This table collects 15 crystals of space group Cmmm together with their volume per atom, density and formation energy. The values come from calculations with PBEsol, run in VASP. The mean atomic mass only depends on which atoms are in the formula, so it is not part of the calculated results.

| crystal | mean atomic mass (u) | volume per atom (Å³) | density (g/cm³) | formation energy (eV/atom) |
|---|---|---|---|---|
| Ni2PtRu3 | 103 | 12.7 | 13.4 | 0.15 |
| Co5Ir | 81 | 11.0 | 12.2 | 0.05 |
| TaFe | 118 | 14.1 | 13.9 | 0.01 |
| ZnAu3 | 164 | 16.4 | 16.7 | -0.11 |
| Mn2Fe2N | 47 | 9.8 | 8.0 | -0.12 |
| TaVCo6 | 73 | 11.2 | 10.8 | -0.15 |
| Al8Ni5Cu2Ir | 52 | 12.3 | 7.0 | -0.60 |
| ZrSi | 60 | 17.5 | 5.6 | -0.64 |
| HfNi4AsP | 74 | 12.3 | 10.0 | -0.71 |
| Zn2PbO4 | 57 | 12.6 | 7.6 | -1.23 |
| WGeO4 | 53 | 10.3 | 8.6 | -1.82 |
| NbPO4 | 31 | 9.4 | 5.5 | -2.16 |
| K2Ca2BrCl5 | 42 | 31.0 | 2.2 | -2.21 |
| K2BiSbF12 | 40 | 17.4 | 3.8 | -2.40 |
| Sr3HfTa2O9 | 63 | 13.2 | 7.9 | -3.14 |

The density runs from 2.2 g/cm³ for K2Ca2BrCl5 up to 16.7 g/cm³ for ZnAu3. As a general tendency, the density is higher where the mean atomic mass is higher. Here is one case that does not fit: the mean atomic mass is 60 u for ZrSi and 47 u for Mn2Fe2N, while the density is 5.6 g/cm³ for ZrSi and 8.0 g/cm³ for Mn2Fe2N, so ZrSi has the lower density of the two. ZrSi has the heavier atoms but also the larger volume per atom, 17.5 Å³ compared with 9.8 Å³ for Mn2Fe2N. The extra room explains why ZrSi ends up the less dense of the two.